Crystals that contain oxygen: maximum atomic spin moments

Here we look at 18 crystals that contain oxygen. The table shows their maximum atomic spin moments. We calculated these values with PBEsol, using GPAW 26.7.0. All structures had been relaxed in advance. That relaxation used r2SCAN, a different method. The mean atomic mass is not a calculated result. It follows directly from the chemical formula. A calculation does not prove that a crystal can be made. Some of these crystals exist only on paper.

| crystal | structure | mean atomic mass (u) | max. spin moment of an atom (μB) |
|---|---|---|---|
| Be3CoO4 | I-42m | 19 | 2.375 |
| LiVPO5 | Pnma | 21 | 0.953 |
| LiVPO5 | Aem2 | 21 | 0.957 |
| CrHO2 | Pnma | 21 | 2.733 |
| FeBO3 | R-3c | 23 | 3.764 |
| Li7Mn4RhO12 | C2 | 23 | 3.464 |
| Li7Mn4IrO12 | C2 | 27 | 3.451 |
| MgFeO2 | P4/mmm | 28 | 3.480 |
| Cr2CoO4 | spinel | 32 | 2.680 |
| TiV2WO8 | P2 | 38 | 1.690 |
| FeSbO4 | Cmmm | 40 | 3.854 |
| HfTiNbMoO8 | P2 | 45 | 1.953 |
| Sr2CuTeO6 | I4/m | 46 | 0.582 |
| VWO4 | Pnc2 | 50 | 1.857 |
| HfTaRu2O8 | C2/m | 57 | 0.222 |
| NbFePb2O6 | P4/mmm | 66 | 3.268 |
| ScFeAu2O4 | C2/m | 70 | 3.748 |
| TaFePb2O6 | Pmm2 | 75 | 3.628 |

We looked for a connection between the maximum atomic spin moment and the mean atomic mass. In this table, none is clearly visible. Take the 6 crystals that contain iron. Their maximum atomic spin moment averages 3.624 μB. The other crystals average 1.910 μB.